Poisson's ratio and electronic permittivity of crystals of three elements from calculation

Using PBEsol in VASP, we calculated the Poisson's ratio and electronic permittivity of 7 crystals of three elements, which the table below summarizes.

<table>
<tr><th>crystal</th><th>structure</th><th>Poisson's ratio</th><th>electronic relative permittivity</th></tr>
<tr><td>CuScO2</td><td>R-3m</td><td>0.36</td><td>6.1</td></tr>
<tr><td>MgZnSe2</td><td>P3m1</td><td>0.34</td><td>6.0</td></tr>
<tr><td>YInO3</td><td>R3c</td><td>0.33</td><td>4.5</td></tr>
<tr><td>TiSiC2</td><td>P3m1</td><td>0.31</td><td>12.9</td></tr>
<tr><td>MgSiS3</td><td>R-3</td><td>0.28</td><td>7.4</td></tr>
<tr><td>SrZrO3</td><td>cubic perovskite</td><td>0.26</td><td>4.6</td></tr>
<tr><td>InAsS4</td><td>I-4</td><td>0.26</td><td>6.3</td></tr>
</table>

In this table, the electronic permittivity and the Poisson's ratio vary largely independently of each other.